# Calculated change in volume per atom and distance to the site's neighbours of point defects in crystals that contain tellurium

We calculated change in volume per atom and distance to the site's neighbours for 14 point defects in crystals that contain tellurium with PBE. VASP was used for all runs. The results are listed below.

| crystal | crystal structure | defect | change in volume (%) | mean distance to neighbours (Å) |
|---|---|---|---|---|
| ZnHg2Te2Se | I-4m2 | 10% P | -2.62 | 2.4263 |
| Cd2TeSe | P-4m2 | P-doped, cell of 32 atoms | -1.01 | 2.5326 |
| ZnHg6Te6Se | R3m | 16.7% P | -4.98 | 2.5835 |
| ReTeS | F-43m | In-doped, cell of 24 atoms | 6.98 | 2.6529 |
| ZnCdHgTe3 | P3m1 | Ga-doped, cell of 24 atoms | -0.14 | 2.7696 |
| Hg4Te3Se | P-43m | In-doped, cell of 32 atoms | 0.67 | 2.8319 |
| MnTe | NiAs type | Zn-doped, −3% biaxial strain in the (0001) plane, cell of 36 atoms | 0.32 | 2.8387 |
| Zn3TeSeS | P3m1 | I-doped, cell of 24 atoms | 4.47 | 2.8657 |
| HgTe | zinc blende | 12.5% Bi | 0.89 | 2.8668 |
| GeSb2Te4 | R-3m | Al-doped, cell of 28 atoms | 0.10 | 2.8771 |
| MgCd6Te6Se | Cm | 8.33% In | 1.30 | 2.8817 |
| Cd4TeSe3 | Cm | 12.5% Sb | 2.71 | 2.9073 |
| Cd4TeS3 | Amm2 | 16.7% I | 7.22 | 3.0612 |
| HgCdTe2 | P-4m2 | Bi-doped, cell of 32 atoms | 2.20 | 3.0672 |

A larger distance to the site's neighbours tends to go with a larger change in volume per atom. This is a tendency, not a strict rule. Compare Al-doped GeSb2Te4 with In-doped ReTeS. The distance to the site's neighbours is 2.8771 Å for Al-doped GeSb2Te4 and 2.6529 Å for In-doped ReTeS. The change in volume per atom is 0.10 % for Al-doped GeSb2Te4 and 6.98 % for In-doped ReTeS, so Al-doped GeSb2Te4 has the smaller change in volume per atom despite its larger distance to the site's neighbours. The same happens for MgCd6Te6Se with 8.33% In and I-doped Zn3TeSeS. Of the two, MgCd6Te6Se with 8.33% In has the larger distance to the site's neighbours (2.8817 Å vs. 2.8657 Å). Its change in volume per atom is still smaller (1.30 % vs. 4.47 %).